Fermi velocity and mean nearest-neighbour distance across a set of crystals that contain lithium

In VASP, with PBE, the Fermi velocity and mean nearest-neighbour distance were calculated for 11 crystals that contain lithium, and the table reports the results. Unlike the other columns, the mean atomic mass comes from the formula rather than from the calculations.

| crystal | mean atomic mass (u) | mean Fermi velocity (×10⁵ m/s) | mean nearest-neighbour distance (Å) |
|---|---|---|---|
| LiAl3 (Cu3Au type) | 22 | 11.5 | 2.8459 |
| LiNiO2 (R-3m) | 24 | 1.6 | 2.0118 |
| LiCoO2 (P4/mmm) | 24 | 3.3 | 1.8883 |
| Li2Cu (R3m) | 26 | 8.3 | 2.6635 |
| LiCu (R-3m) | 35 | 9.0 | 2.6190 |
| Li3Au (Fm-3m) | 54 | 7.2 | 2.7238 |
| Li2InPd (F-43m) | 59 | 8.7 | 2.7748 |
| Li2GaIr (F-43m) | 69 | 8.1 | 2.5934 |
| LiAg2 (P-3m1) | 74 | 10.9 | 2.7761 |
| LiMgHg (half-Heusler) | 77 | 9.0 | 2.7675 |
| LiPd2Sb (Heusler) | 85 | 7.8 | 2.7578 |

Taken over the whole table, a larger mean nearest-neighbour distance is mostly found together with a higher Fermi velocity. With a Fermi velocity of 9.0 ×10⁵ m/s, LiCu exceeds LiPd2Sb (7.8 ×10⁵ m/s) in this respect, yet the mean nearest-neighbour distance of LiCu, 2.6190 Å, is smaller than that of LiPd2Sb, 2.7578 Å. Likewise, Li2GaIr has a higher Fermi velocity than Li3Au (8.1 ×10⁵ m/s and 7.2 ×10⁵ m/s, respectively), but the mean nearest-neighbour distance of Li2GaIr is smaller, at 2.5934 Å against 2.7238 Å. At 2.8459 Å, the mean nearest-neighbour distance of LiAl3 is the largest in the set. That of LiCoO2, 1.8883 Å, is the smallest.